The density, formation energy and volume per atom of 16 crystals that contain zinc are listed below. They were computed with UPET, using PET-MAD-S 1.6+D3(BJ).

\begin{tabular}{lrrrr}
\hline
crystal & structure & density (g/cm³) & formation energy (eV/atom) & volume per atom (Å³) \\
\hline
Zn2HgTe2Se & Imm2 & 6.5 & -0.481 & 28.21 \\
ZnGeN2 & Pna2\_1 & 6.1 & -0.422 & 11.23 \\
ZnGeN2 & P2\_1/c & 5.8 & -0.331 & 11.83 \\
ZnPbTe2 & P-6m2 & 5.7 & -0.264 & 38.32 \\
ZnCd4Te3Se2 & R3m & 5.7 & -0.616 & 30.68 \\
Zn6Te4SeS & C222 & 5.5 & -0.663 & 25.44 \\
Ba2ZnAs2 & Ibam & 5.4 & -1.191 & 29.85 \\
Zn2GeSe4 & I-42m & 5.1 & -0.616 & 23.99 \\
Zn2PI & R3m & 4.8 & -0.458 & 25.04 \\
Zn3Cd2SeS4 & R3m & 4.7 & -0.910 & 22.08 \\
Zn6SeS5 & P3m1 & 4.4 & -1.018 & 19.77 \\
Zn2Be2SeS3 & P3m1 & 3.9 & -1.045 & 17.44 \\
LiZnP & half-Heusler & 3.8 & -0.687 & 15.13 \\
SrZnH2F2 & Cmmm & 3.7 & -1.701 & 14.43 \\
ZnS & P6\_3/mmc & 3.7 & -0.782 & 22.00 \\
CaZnSeS & P3m1 & 3.4 & -1.433 & 26.19 \\
\hline
\end{tabular}

As a tendency, the formation energy is higher in crystals whose density is higher. This does not hold for every pair. Ba2ZnAs2 does not fit the pattern when set beside LiZnP. Its density is higher (5.4 g/cm³ against 3.8 g/cm³). Its formation energy is lower (-1.191 eV/atom against -0.687 eV/atom). Whether each crystal can be made is not settled by such calculations. Some of them exist only on paper.